## Band gap, mean nearest-neighbour distance and density of states near the Fermi level of crystals that contain magnesium

For each of 16 crystals that contain magnesium, the band gap, mean nearest-neighbour distance and density of states near the Fermi level were calculated using PBE as implemented in VASP, and the results are collected in the following table.

| crystal | structure | band gap (eV) | mean nearest-neighbour distance (Å) | DOS within 0.2 eV of the Fermi level (states/eV per atom) |
|---|---|---|---|---|
| MgNb | CsCl type | 0.0 | 2.904 | 1.1 |
| LaMgAg2 | Heusler | 0.0 | 3.146 | 0.9 |
| MgNi3B | Pm-3m | 0.0 | 2.094 | 0.8 |
| LaMg3 | Fm-3m | 0.0 | 3.249 | 0.5 |
| YMgGe | P6_3/mmc | 0.0 | 2.865 | 0.5 |
| Mg6CdSn | P4/mmm | 0.0 | 3.143 | 0.4 |
| Mg2InTl | F-43m | 0.0 | 3.222 | 0.4 |
| MgHg | R-3m | 0.0 | 2.982 | 0.4 |
| Mg2Zn | I4/mmm | 0.0 | 2.868 | 0.3 |
| LiMg2Tl | Heusler | 0.0 | 3.027 | 0.3 |
| Li2MgIn | Heusler | 0.0 | 2.907 | 0.3 |
| Mg2In3Ag3 | P-6m2 | 0.0 | 2.998 | 0.3 |
| Mg4CdAg5 | P4/mmm | 0.0 | 2.884 | 0.3 |
| MgAl2GeC | P3m1 | 0.0 | 2.295 | 0.2 |
| MgSiP2 | P3m1 | 0.0 | 2.287 | 0.2 |
| Mg2BiBr | R-3m | 0.0 | 2.987 | 0.1 |

Across the table, the mean nearest-neighbour distance is largest for LaMg3 (3.249 Å) and smallest for MgNi3B (2.094 Å). The data do not reveal any clear connection between the mean nearest-neighbour distance and the density of states near the Fermi level. LaMgAg2 and Mg6CdSn have almost the same mean nearest-neighbour distance (3.146 Å and 3.143 Å) but clearly different values of density of states near the Fermi level (0.9 states/eV per atom and 0.4 states/eV per atom). The band gaps reported here, obtained with PBE, are likely to be somewhat smaller than the measured values.